Crystals of space group P2_1: formation energy and volume per atom

The table lists the calculated formation energy and volume per atom of 8 crystals of space group P2_1, obtained with PBE in the unnamed plane-wave code.

| crystal | formation energy (eV/atom) | volume per atom (Å³) |
|---|---|---|
| Co2SiGe | -0.373 | 11.65 |
| SiGe | 0.020 | 21.97 |
| VP2O7 | -2.195 | 13.12 |
| Ca2YInTe5 | -1.149 | 32.87 |
| Mn2AlP | -0.417 | 11.90 |
| TiSnO4 | -2.152 | 24.02 |
| Mn2AlSb | -0.007 | 15.23 |
| Mn2AlAs | -0.207 | 13.38 |

Ca2YInTe5 has the largest volume per atom in the table, at 32.87 Å³, and Co2SiGe the smallest, at 11.65 Å³. The volume per atom of these crystals shows no clear dependence on their formation energy. The volume per atom increases steadily down the group: Mn2AlP 11.90 Å³, Mn2AlAs 13.38 Å³, Mn2AlSb 15.23 Å³. The formation energy of VP2O7 (-2.195 eV/atom) is close to that of TiSnO4 (-2.152 eV/atom), while the volume per atom is 13.12 Å³ and 24.02 Å³ respectively.